Computed band gaps for crystals of space group Pa-3

For 10 crystals of space group Pa-3, we calculate the band gaps with LDA, running the calculations in the unnamed plane-wave code, and collect the results in the table below. The mean atomic mass is simple arithmetic on the formula, not an output of the calculations.

| crystal | mean atomic mass (u) | band gap (eV) |
|---|---|---|
| PtAs2 | 114.97 | 0.3 |
| GeI4 | 116.05 | 1.5 |
| PtSb2 | 146.20 | 0.0 |
| AuSb2 | 146.83 | 0.0 |
| ZnO2 | 32.46 | 2.3 |
| MgF2 | 20.77 | 7.1 |
| SnO2 | 50.24 | 1.1 |
| MgO2 | 18.77 | 4.1 |
| ZnSe2 | 74.44 | 0.7 |
| CO2 | 14.67 | 6.8 |

The table shows an opposing tendency: a higher mean atomic mass usually goes with a smaller band gap. With a mean atomic mass of 116.05 u, GeI4 outranks ZnSe2 at 74.44 u. Its band gap, however, comes out larger: 1.5 eV for GeI4 against 0.7 eV for ZnSe2.

As a rule, band gaps calculated with LDA fall below measured band gaps.